# Crystals that contain hafnium: bulk modulus, longitudinal speed of sound and minimum optical phonon frequency

For 10 crystals that contain hafnium, bulk modulus, longitudinal speed of sound and minimum optical phonon frequency were calculated with PET-MAD-S 1.6 using UPET and are tabulated below.

| crystal | bulk modulus (GPa) | longitudinal speed of sound (km/s) | min. optical phonon at Γ (cm⁻¹) |
|---|---|---|---|
| Hf3Ge3N8 (R3) | 157 | 4.9 | 65.09 |
| HfTl2As2S6 (P-3) | 31 | 3.1 | 35.32 |
| Hf3Ge3N8 (Imm2) | 182 | 5.9 | 75.04 |
| HfMoC (P3m1) | 211 | 5.2 | 116.12 |
| Zr3Hf2N5 (R-3m) | 214 | 6.3 | 86.63 |
| ZrHf2NbN4 (P-6m2) | 231 | 6.6 | 91.40 |
| Hf2Rh (I4/mcm) | 130 | 3.6 | 67.45 |
| Hf3C2N (I4/mmm) | 223 | 5.9 | 113.41 |
| HfWSe4 (Pc) | 95 | 4.1 | 47.63 |
| ZrHf3CN3 (Pmm2) | 218 | 5.9 | 96.47 |

A higher minimum optical phonon frequency tends to go with a higher bulk modulus, with some exceptions. The trend does not hold for HfMoC and ZrHf2NbN4. HfMoC has the higher minimum optical phonon frequency, 116.12 cm⁻¹ against 91.40 cm⁻¹, but its bulk modulus is lower, 211 GPa against 231 GPa. HfMoC has the highest minimum optical phonon frequency (116.12 cm⁻¹), HfTl2As2S6 the lowest minimum optical phonon frequency (35.32 cm⁻¹). For the 3 crystals that contain carbon, the minimum optical phonon frequency averages 108.67 cm⁻¹. The remaining crystals average 66.94 cm⁻¹.